## Calculated mean nearest-neighbour distance and density of crystals that contain palladium

The table lists mean nearest-neighbour distance and density for 13 crystals that contain palladium, calculated with r2SCAN in VASP 6.6.1. The mean atomic mass is not a calculated result. It follows from the chemical formula.

| crystal | structure | mean nearest-neighbour distance (Å) | mean atomic mass (u) | density (g/cm³) |
|---|---|---|---|---|
| ZrPdF6 | R-3 | 2.0368 | 39.0 | 4.3 |
| LiPd | CsCl type | 2.5648 | 56.7 | 7.2 |
| Al4CoPd4 | Cm | 2.5075 | 65.8 | 7.9 |
| CoPd3Si3Ge | Pm | 2.3737 | 66.9 | 7.8 |
| TiZn2Pd | Heusler | 2.6532 | 71.3 | 8.2 |
| ZrPd12Si3Ge2 | P-6 | 2.4969 | 88.8 | 9.8 |
| PdRuGe | P4/nmm | 2.4511 | 93.4 | 10.1 |
| Pd2As | Cmc2_1 | 2.5039 | 95.9 | 10.1 |
| SrAuPdGe2 | I-4m2 | 2.7384 | 107.3 | 8.6 |
| CdPd | CsCl type | 2.8108 | 109.4 | 10.6 |
| FePd2Pt | Heusler | 2.6771 | 115.9 | 13.0 |
| Lu2CdPd2 | P4/mbm | 2.8425 | 135.0 | 10.7 |
| TlAuPd2 | P4_2/mmc | 2.8305 | 153.5 | 14.6 |

Crystals with a higher mean atomic mass tend to have a higher density as well. The tendency does not hold for SrAuPdGe2 compared with PdRuGe. With mean atomic mass values of 107.3 u and 93.4 u, their densities are 8.6 g/cm³ and 10.1 g/cm³, so the density of SrAuPdGe2 is lower. Density is mean atomic mass over volume per atom. For SrAuPdGe2 the volume per atom is 20.601 Å³, for PdRuGe it is 15.318 Å³. That gap is large enough that SrAuPdGe2 is less dense despite its heavier atoms. The highest density in the table belongs to TlAuPd2 (14.6 g/cm³), the lowest to ZrPdF6 (4.3 g/cm³).